This table collects calculated density of states near the Fermi level and Fermi velocity for 8 crystals of two elements. The calculations were carried out in GPAW with PBEsol. The geometries come from an earlier relaxation with PBE. It should be said that the mean atomic mass is taken from the formula and is not an output of the calculations.

```json
[
  {"crystal": "IrSn (NiAs type)", "DOS within 0.2 eV of the Fermi level (states/eV per atom)": 0.4, "mean atomic mass (u)": 155, "mean Fermi velocity (×10⁵ m/s)": 7.494},
  {"crystal": "WN (WC type)", "DOS within 0.2 eV of the Fermi level (states/eV per atom)": 0.5, "mean atomic mass (u)": 99, "mean Fermi velocity (×10⁵ m/s)": 7.104},
  {"crystal": "PdSe (NiAs type)", "DOS within 0.2 eV of the Fermi level (states/eV per atom)": 0.5, "mean atomic mass (u)": 93, "mean Fermi velocity (×10⁵ m/s)": 4.437},
  {"crystal": "TaAl3 (I4/mmm)", "DOS within 0.2 eV of the Fermi level (states/eV per atom)": 0.2, "mean atomic mass (u)": 65, "mean Fermi velocity (×10⁵ m/s)": 3.458},
  {"crystal": "CoAg (Cmmm)", "DOS within 0.2 eV of the Fermi level (states/eV per atom)": 1.2, "mean atomic mass (u)": 83, "mean Fermi velocity (×10⁵ m/s)": 3.161},
  {"crystal": "FePd3 (I4/mmm)", "DOS within 0.2 eV of the Fermi level (states/eV per atom)": 0.7, "mean atomic mass (u)": 94, "mean Fermi velocity (×10⁵ m/s)": 2.981},
  {"crystal": "TiAu (Pmma)", "DOS within 0.2 eV of the Fermi level (states/eV per atom)": 1.0, "mean atomic mass (u)": 122, "mean Fermi velocity (×10⁵ m/s)": 2.847},
  {"crystal": "FeSi (rock salt)", "DOS within 0.2 eV of the Fermi level (states/eV per atom)": 1.5, "mean atomic mass (u)": 42, "mean Fermi velocity (×10⁵ m/s)": 2.516}
]
```

Of the crystals in the table, IrSn has the highest Fermi velocity (7.494 ×10⁵ m/s) and FeSi has the lowest Fermi velocity (2.516 ×10⁵ m/s). The data suggest that the Fermi velocity tends to decrease as the density of states near the Fermi level increases, even if not every crystal follows this. WN and TaAl3 are a case where the tendency fails, since WN has the higher density of states near the Fermi level (0.5 states/eV per atom compared with 0.2 states/eV per atom) but a Fermi velocity that is higher (7.104 ×10⁵ m/s compared with 3.458 ×10⁵ m/s).